Using UPET 0.3.1 and the PET-MAD-S 1.6 method, we computed the Debye temperature, elastic constant C13 and shear modulus for 8 crystals of space group P-6m2, and the table gathers them in one place.

| crystal | elastic Debye temperature (K) | C13 (GPa) | shear modulus (GPa) |
|---|---|---|---|
| Ta2NbN3 | 618 | 95 | 220.9 |
| Zr2TiNbN4 | 737 | 92 | 177.8 |
| HfMo2N3 | 594 | 214 | 167.4 |
| ZrHfCN | 539 | 85 | 141.9 |
| RuMoGe | 386 | 79 | 81.9 |
| Ca2Cu2AsP | 405 | 32 | 49.2 |
| Ba2Li2CS | 272 | 25 | 22.2 |
| InAg2Sn | 123 | 49 | 8.9 |

Crystals with a higher shear modulus tend to have a higher elastic constant C13 as well. One exception is Ta2NbN3. Its shear modulus of 220.9 GPa is higher than the 167.4 GPa of HfMo2N3, but its elastic constant C13, at 95 GPa, is lower than that of HfMo2N3, at 214 GPa. The highest elastic constant C13 belongs to HfMo2N3 (214 GPa), while Ba2Li2CS has the lowest (25 GPa). If we separate the 4 crystals that contain nitrogen from the rest, the mean elastic constant C13 comes to 122 GPa for that group and 46 GPa for the others.